## A comparison of minimum direct gap and density across crystals of space group C2/m

This table collects calculated minimum direct gap and density for 7 crystals of space group C2/m. The calculations were carried out in VASP 6.6.1 with PBE. The mean atomic mass in the table is not a calculated result, as it follows directly from the chemical formula.

| crystal | minimum direct gap (eV) | density (g/cm³) | mean atomic mass (u) |
|---|---|---|---|
| Sc2GaN3 | 1.088 | 5.1 | 33.6 |
| Li2V4O11 | 1.473 | 3.3 | 23.2 |
| Li2CS3 | 0.799 | 1.7 | 20.3 |
| Ca4SeCI2 | 0.973 | 3.7 | 63.1 |
| NaLi3C2O6 | 3.989 | 2.0 | 13.7 |
| Li5TaSe5 | 0.568 | 4.3 | 55.5 |
| Li2P3 | 0.891 | 1.9 | 21.4 |

Of the crystals in the table, Sc2GaN3 has the highest density (5.1 g/cm³) and Li2CS3 has the lowest density (1.7 g/cm³). The data suggest that the mean atomic mass tends to increase with the density, even if not every crystal follows this. Sc2GaN3 and Ca4SeCI2 are a case where the tendency fails, since Sc2GaN3 has the higher density (5.1 g/cm³ compared with 3.7 g/cm³) but a mean atomic mass that is lower (33.6 u compared with 63.1 u). Ca4SeCI2 has heavier atoms than Sc2GaN3, yet it is the less dense crystal. This is because density equals the mean atomic mass divided by the volume per atom, and each atom in Ca4SeCI2 occupies more room (28.059 Å³ against 11.004 Å³).

With PBE, calculated volumes are usually a little larger than measured, and the densities are correspondingly slightly too low.